Computed values of the band gaps are given for 15 crystals that contain oxygen. We used LDA within Quantum ESPRESSO. All structures had been relaxed with PBE before these calculations. The calculations do not produce the mean atomic mass. We obtain it from the formula of each crystal. Measured band gaps are usually larger than those from LDA.

| crystal | structure | band gap (eV) | mean atomic mass (u) |
|---|---|---|---|
| Na2VNiO4 | C2/m | 0.0 | 27.45 |
| Li4WO4 | I4/m | 0.0 | 30.62 |
| AlNi2O4 | spinel | 0.0 | 29.77 |
| WMoO4 | P2_1/c | 0.0 | 57.30 |
| WGeO5 | Amm2 | 0.0 | 48.07 |
| TiRuGe2O8 | Imm2 | 0.0 | 35.18 |
| Sr2SnPbO6 | C2/m | 0.8 | 59.71 |
| ScIn3O6 | P-3m1 | 1.0 | 48.54 |
| CaTi2PbSO5 | Amm2 | 1.7 | 45.51 |
| SrTiO3 | P6_3/mmc | 1.7 | 36.70 |
| Ta2O5 | Cmmm | 2.1 | 63.13 |
| CaTa2O6 | P4_2/mnm | 2.5 | 55.33 |
| Zr2HfO6 | Immm | 3.3 | 50.77 |
| ZrHfO4 | P-4m2 | 4.2 | 55.62 |
| Li2O | antifluorite | 4.8 | 9.96 |

For the 3 crystals that contain tungsten, the band gap averages 0.0 eV. For the others, it averages 1.8 eV. We find no clear trend between the band gap and the mean atomic mass.